# Table of defect formation energy, outward shift of the neighbours and maximum shift of a host atom for selenium vacancies

Values of defect formation energy, outward shift of the neighbours and maximum shift of a host atom for 10 selenium vacancies are given below. They were computed with VASP using rev-vdW-DF2.

| crystal | crystal structure | defect | defect formation energy (eV) | mean outward shift of neighbours (Å) | max. shift of a host atom (Å) |
|---|---|---|---|---|---|
| NbWSe3S | P3m1 | Se vacancy (site 1 of 3), cell of 23 atoms | 2.235 | 0.148 | 0.371 |
| NbMoTeSe3 | P3m1 | Se vacancy (site 2 of 3), +0.8% biaxial strain in the (0001) plane, cell of 23 atoms | 2.553 | 0.196 | 0.248 |
| NiTeSe | P3m1 | Se vacancy, cell of 26 atoms | 1.349 | 0.181 | 0.232 |
| WSeS | P-6m2 | Se vacancy, cell of 23 atoms | 2.720 | -0.081 | 0.102 |
| W3MoTeSe7 | P3m1 | Se vacancy (site 6 of 7), cell of 35 atoms | 3.081 | -0.006 | 0.073 |
| WMoSe4 | P-6m2 | Se vacancy (next to 3 Mo), cell of 23 atoms | 3.039 | -0.045 | 0.054 |
| Hf2Se3S | P3m1 | Se vacancy (site 2 of 3), cell of 23 atoms | 3.724 | 0.054 | 0.054 |
| WMoTe2Se2 | P3m1 | Se vacancy (next to 3 Mo), cell of 23 atoms | 3.295 | -0.041 | 0.049 |
| NbW3Se6S2 | P3m1 | Se vacancy (site 5 of 6), cell of 35 atoms | 3.213 | -0.044 | 0.049 |
| MoTeSe | P-3m1 | Se vacancy, +1.2% biaxial strain in the (0001) plane, cell of 23 atoms | 3.390 | -0.025 | 0.043 |

Defect formation energy and maximum shift of a host atom tend to move in opposite directions across the table. The tendency does not hold for the Se vacancy in Hf2Se3S compared with the Se vacancy in WMoTe2Se2. Although the Se vacancy in Hf2Se3S has the higher defect formation energy (3.724 eV, against 3.295 eV for the Se vacancy in WMoTe2Se2), its maximum shift of a host atom of 0.054 Å is larger than the 0.049 Å of the Se vacancy in WMoTe2Se2.